**Work function and density of states near the Fermi level across films with (100) faces that contain oxygen**

We now look at 9 films with (100) faces that contain oxygen. Their work function and density of states near the Fermi level, as given below, come from PBEsol calculations carried out in SIESTA. The crystal structures used here had been relaxed beforehand with PBE.

```
crystal       crystal structure    film  work function (eV)  DOS within 0.2 eV of the Fermi level (states/eV per atom)
Sr2CuO3(100)               Immm   7.1 Å                1.10                                                      0.152
YTiO3(100)                 Pnma  11.4 Å                2.97                                                      0.304
La2CuO4(100)             I4/mmm  10.0 Å                4.25                                                      0.256
TiVO4(100)                I-4m2   7.5 Å                4.67                                                      0.396
TiNbO4(100)                Cmmm  13.4 Å                4.76                                                      0.478
NbVO4(100)                 Imm2   6.0 Å                4.29                                                      0.352
Ba2PdO3(100)               Immm   9.7 Å                2.12                                                      0.273
SrCu2O3(100)               Pmmn   4.0 Å                4.36                                                      0.563
VO2(100)               P4_2/mnm   9.2 Å                5.70                                                      0.407
```

Among these crystals, VO2(100) has the largest work function, at 5.70 eV, and Sr2CuO3(100) the smallest work function, at 1.10 eV. Crystals with a higher density of states near the Fermi level mostly have a larger work function as well, although this is a tendency rather than a strict rule.

Compare SrCu2O3(100) with VO2(100). Although the density of states near the Fermi level of SrCu2O3(100) (0.563 states/eV per atom) is higher than that of VO2(100) (0.407 states/eV per atom), the work function of SrCu2O3(100) (4.36 eV) is smaller than that of VO2(100) (5.70 eV). If we separate out the 3 crystals that contain vanadium, their work function averages 4.89 eV. For the rest, the average is 3.26 eV.